### Computed formation energy and mean nearest-neighbour distance for a set of crystals of space group Pm

The table lists the formation energy and mean nearest-neighbour distance of 10 crystals of space group Pm, calculated with PBE+D3(BJ) in VASP. The mean atomic mass follows directly from each formula and is not a calculated quantity.

| crystal | formation energy (eV/atom) | mean nearest-neighbour distance (Å) | mean atomic mass (u) |
|---|---|---|---|
| BiSb3Te6 | -0.149 | 3.03 | 134 |
| GaGeSnSb3Te8 | -0.076 | 2.92 | 118 |
| VInP2I2 | -0.167 | 2.55 | 80 |
| Ta4Se5S3 | -0.937 | 2.52 | 101 |
| Ti2I2BrCl3 | -1.451 | 2.51 | 67 |
| TaNbSeS3 | -1.079 | 2.48 | 75 |
| Ta2NbWSe2S6 | -1.011 | 2.46 | 82 |
| ZrTaW2SeS7 | -1.019 | 2.44 | 79 |
| AlGaCO | -0.812 | 1.92 | 31 |
| CrWO6 | -1.824 | 1.69 | 41 |

Where the mean nearest-neighbour distance is larger, the formation energy is mostly higher too. The trend does not hold for Ti2I2BrCl3 against AlGaCO. Although Ti2I2BrCl3 has a larger mean nearest-neighbour distance, 2.51 Å compared with 1.92 Å, its formation energy of -1.451 eV/atom is lower than the -0.812 eV/atom of AlGaCO. GaGeSnSb3Te8 shows the highest formation energy of the set, -0.076 eV/atom, and CrWO6 the lowest, -1.824 eV/atom. Crystals that contain tungsten, 3 in number, show a mean formation energy of -1.285 eV/atom, while the others show -0.667 eV/atom. VInP2I2 and Ti2I2BrCl3 are close in mean nearest-neighbour distance, at 2.55 Å and 2.51 Å, yet well apart in formation energy, at -0.167 eV/atom and -1.451 eV/atom.